The table below gives the surface energy and mean nearest-neighbour distance of 8 films that contain bromine, which I calculated with PET-OMAD-S in UPET.

| crystal | crystal structure | film | surface energy (J/m²) | mean nearest-neighbour distance (Å) |
|---|---|---|---|---|
| CsSrBr3(100) | Pnma | 12.6 Å | 0.2 | 3.0678 |
| Sn2SbBr(11-20) | P-6m2 | 8.5 Å | 0.4 | 2.9465 |
| PbBr2(100) | rutile | 10.6 Å | 0.2 | 2.9271 |
| KSn2AsBr2(11-20) | P-6m2 | 4.2 Å | 0.2 | 2.8586 |
| Na2BrCl(110) | P4/mmm | 11.5 Å | 0.1 | 2.8344 |
| Cs2PtBr6(110) | Fm-3m | 15.6 Å | 0.1 | 2.7411 |
| LiBr(10-10) | wurtzite | 7.2 Å | 0.2 | 2.4318 |
| CuAgBr2(11-20) | R3m | 8.1 Å | 0.1 | 2.4314 |

On the whole, the surface energy rises with the mean nearest-neighbour distance, though not for every pair. The tendency does not hold for Na2BrCl(110) and LiBr(10-10). Although Na2BrCl(110) has the larger mean nearest-neighbour distance, 2.8344 Å compared with 2.4318 Å, its surface energy of 0.1 J/m² is lower than the 0.2 J/m² of LiBr(10-10). CsSrBr3(100) has the largest mean nearest-neighbour distance in the table, at 3.0678 Å, and CuAgBr2(11-20) the smallest, at 2.4314 Å. Although the mean nearest-neighbour distance of Sn2SbBr(11-20) (2.9465 Å) is close to that of PbBr2(100) (2.9271 Å), their values of surface energy, 0.4 J/m² and 0.2 J/m², are well separated.